The table below lists the formation energy and refractive index at 589 nm of 6 crystals that contain sulfur, all calculated with r2SCAN in VASP.

```
crystal      structure  formation energy (eV/atom)  refractive index at 589 nm
Ga3InS6             P1                      −0.795                        2.62
CuBSeS      I2_12_12_1                      −0.315                        3.24
CuSiBiS            R3m                      −0.093                        3.93
Ga4InAg3S8        P4/m                      −0.576                        3.02
Ba3As2S8         P-3m1                      −1.311                        2.55
AlAgS2            Amm2                      −0.746                        2.63
```

Ranking the crystals by formation energy gives the same ranking as by refractive index at 589 nm, all the way through. The formation energy ranges from −1.311 eV/atom for Ba3As2S8 up to −0.093 eV/atom for CuSiBiS.